# Crystals of space group Fd-3m that contain oxygen: band gaps

Here are 9 crystals of space group Fd-3m that contain oxygen together with their band gaps. These values are calculated, not measured: the method is HSEsol, and the program is VASP. A relaxation with PBEsol provided the crystal structures for these calculations. The mean atomic mass needs no calculation of the electronic structure. The formula is enough to give it.

```
crystal   band gap (eV)  mean atomic mass (u)
Ta2Pb2O7           2.50                 80.75
Ta2Hg2O7           2.01                 79.55
Ca2Ta2O7           3.63                 50.37
Yb2Ti2O7           4.23                 50.35
SnO2               3.38                 50.24
Sc2Sn2O7           4.43                 39.94
Sc2Ti2O7           3.84                 27.06
SiO2               7.21                 20.03
CO2                5.89                 14.67
```

If we sort by band gap, SiO2 comes out on top with 7.21 eV and Ta2Hg2O7 ends up last with 2.01 eV. Comparing the columns, crystals with a higher mean atomic mass mostly have a smaller band gap. A departure from this is found for Ta2Pb2O7 and Ta2Hg2O7. Although the mean atomic mass of Ta2Pb2O7 is higher (80.75 u versus 79.55 u), its band gap is larger (2.50 eV versus 2.01 eV). The mean band gap is 2.71 eV for the 3 crystals that contain tantalum and 4.83 eV for those that do not.